### Density of states near the Fermi level and defect formation energy of point defects in crystals that contain lithium

Using VASP 6.6.1 with PBEsol, density of states near the Fermi level and defect formation energy were calculated for 7 point defects in crystals that contain lithium. The table gives the results.

```
crystal      crystal structure                                                                    defect  DOS within 0.4 eV of the Fermi level (states/eV per atom)  defect formation energy (eV)
Li2Mg3As2Se             P4/mmm                                              Se vacancy, cell of 31 atoms                                                       0.22                           3.2
LiGaAg2                Heusler                                       Li-on-Ga antisite, cell of 32 atoms                                                       0.27                           0.2
LiMgPtSn                 F-43m                                              Pt vacancy, cell of 31 atoms                                                       0.27                           2.5
LiZn3CdPt3               P-4m2          Zn vacancy (next to 2 Cd, 2 Li, 6 Pt and 2 Zn), cell of 31 atoms                                                       0.34                           1.8
Li3Ag                    Fm-3m                                          H interstitial, cell of 33 atoms                                                       0.35                          −0.3
LiYCu4                   F-43m                                          O interstitial, cell of 25 atoms                                                       0.43                          −2.9
Li                        R-3m  Li interstitial, +2% biaxial strain in the (111) plane, cell of 37 atoms                                                       0.47                           0.7
```

Crystals with a higher density of states near the Fermi level mostly have a lower defect formation energy, though not in every case. The Li interstitial in Li and the H interstitial in Li3Ag go against this: the Li interstitial in Li has the higher density of states near the Fermi level (0.47 states/eV per atom against 0.35 states/eV per atom), yet its defect formation energy is higher, 0.7 eV against −0.3 eV. Of all entries, the Li interstitial in Li has the highest density of states near the Fermi level (0.47 states/eV per atom) and the Se vacancy in Li2Mg3As2Se the lowest (0.22 states/eV per atom).

Defect energies are for neutral defects, with atoms exchanged with the pure elements.